# Crystals of space group Imm2, with calculated shear modulus, Debye temperature and mean nearest-neighbour distance

The table below lists shear modulus, Debye temperature and mean nearest-neighbour distance for 11 crystals of space group Imm2, calculated with PET-OMat-S in UPET.

```
crystal      shear modulus (GPa)  elastic Debye temperature (K)  mean nearest-neighbour distance (Å)
B5As2N3                      164                         942.20                               1.6612
Ta5VC3N3                     159                         524.67                               2.0732
V2CrRh5                      100                         436.49                               2.6222
NbVO4                         23                         344.89                               1.9119
TiNbMo2                       50                         321.20                               2.7164
Al2CuAg                       33                         312.39                               2.6532
AlCuPt                        56                         307.37                               2.6203
GaIn4As2P3                    31                         280.24                               2.5626
ZnCd2Hg2Se5                   16                         176.99                               2.6387
Mn2HgTe3                      13                         154.80                               2.7601
InAu2Sb3                      11                         127.05                               2.7397
```

- The mean nearest-neighbour distance ranges from 1.6612 Å for B5As2N3 to 2.7601 Å for Mn2HgTe3.
- The data indicate that a smaller mean nearest-neighbour distance is usually found alongside a higher Debye temperature.
- Compared with GaIn4As2P3, TiNbMo2 has a higher Debye temperature, 321.20 K against 280.24 K. Its mean nearest-neighbour distance, however, is larger: 2.7164 Å against 2.5626 Å.